Computed Young's modulus, density of states near the Fermi level, Fermi velocity and transverse speed of sound for a set of crystals of two elements

The table contains 9 crystals of two elements. For each crystal it shows the Young's modulus, density of states near the Fermi level, Fermi velocity and transverse speed of sound, calculated with PBEsol in CP2K.

| crystal | structure | Young's modulus (GPa) | DOS within 0.2 eV of the Fermi level (states/eV per atom) | mean Fermi velocity (×10⁵ m/s) | transverse speed of sound (km/s) |
|---|---|---|---|---|---|
| Al3Cu | C2/m | 103.1 | 0.347 | 11.14 | 3.12 |
| ZrAg | P4/mmm | 97.8 | 0.945 | 5.32 | 2.04 |
| NiIr | P4/mmm | 388.6 | 1.181 | 4.00 | 2.97 |
| Zn2Pt | antifluorite | 51.8 | 0.291 | 10.28 | 1.31 |
| LiPb | P4/mmm | 36.7 | 0.345 | 13.65 | 1.33 |
| RhRu3 | P-6m2 | 472.8 | 0.846 | 5.47 | 3.88 |
| TaAl | Cmmm | 185.1 | 0.343 | 5.81 | 2.60 |
| WMo | Cmmm | 371.7 | 0.536 | 7.77 | 3.10 |
| Ca3Ga | Fm-3m | 31.5 | 0.676 | 4.14 | 2.15 |

The transverse speed of sound and the Young's modulus tend to rise together: a higher transverse speed of sound usually goes with a higher Young's modulus. The tendency does not hold for Al3Cu and NiIr. For Al3Cu, the transverse speed of sound is 3.12 km/s and the Young's modulus is 103.1 GPa. For NiIr, they are 2.97 km/s and 388.6 GPa. So Al3Cu has the higher transverse speed of sound but the lower Young's modulus. RhRu3 has the highest transverse speed of sound, 3.88 km/s. Zn2Pt has the lowest, 1.31 km/s.